## Estimated Vickers hardness and maximum zone-centre phonon frequency without LO shift of crystals that contain gallium

We use SevenNet with SevenNet-0 to calculate the estimated Vickers hardness and maximum zone-centre phonon frequency without LO shift of 17 crystals that contain gallium. The table shows the results.

```
crystal             estimated Vickers hardness (GPa)  max. phonon at Γ, no LO shift (cm⁻¹)
Al3Ga2P4N (Cm)                                   5.3                                   522
AlGaIn3P5 (Imm2)                                 4.3                                   387
AlGaB2N4 (P3m1)                                 17.2                                  1105
Ga6SbAsP4 (Cm)                                   4.2                                   335
Al3Ga4InN8 (Cm)                                 13.5                                   720
Ga3InSb2As2 (Cmm2)                               2.6                                   195
GaBP2 (R3m)                                      5.8                                   595
GaInSb2 (P3m1)                                   1.9                                   171
GaIn6P7 (R3m)                                    4.4                                   334
Ga7As2P5 (R3m)                                   4.4                                   341
GaAlP2 (R3m)                                     4.4                                   374
AlGa4SbAs4 (R3m)                                 3.4                                   295
Al2Ga2Sb3As (Cm)                                 2.8                                   292
Al2Ga5SbAs6 (R3m)                                3.6                                   330
GaIn4AsP4 (R3m)                                  3.6                                   332
GaIn6N7 (R3m)                                    7.6                                   571
GaIn4As5 (Imm2)                                  2.8                                   215
```

Most crystals follow one pattern here: the higher the maximum zone-centre phonon frequency without LO shift, the higher the estimated Vickers hardness. The trend breaks for AlGaIn3P5 and GaIn6P7. Although the maximum zone-centre phonon frequency without LO shift of AlGaIn3P5 is higher (387 cm⁻¹, compared with 334 cm⁻¹ for GaIn6P7), the estimated Vickers hardness of AlGaIn3P5 is lower (4.3 GPa, compared with 4.4 GPa). The maximum zone-centre phonon frequency without LO shift ranges from 171 cm⁻¹ for GaInSb2 up to 1105 cm⁻¹ for AlGaB2N4. If we split the table, the 4 crystals that contain nitrogen reach a mean maximum zone-centre phonon frequency without LO shift of 730 cm⁻¹, and the rest reach 323 cm⁻¹.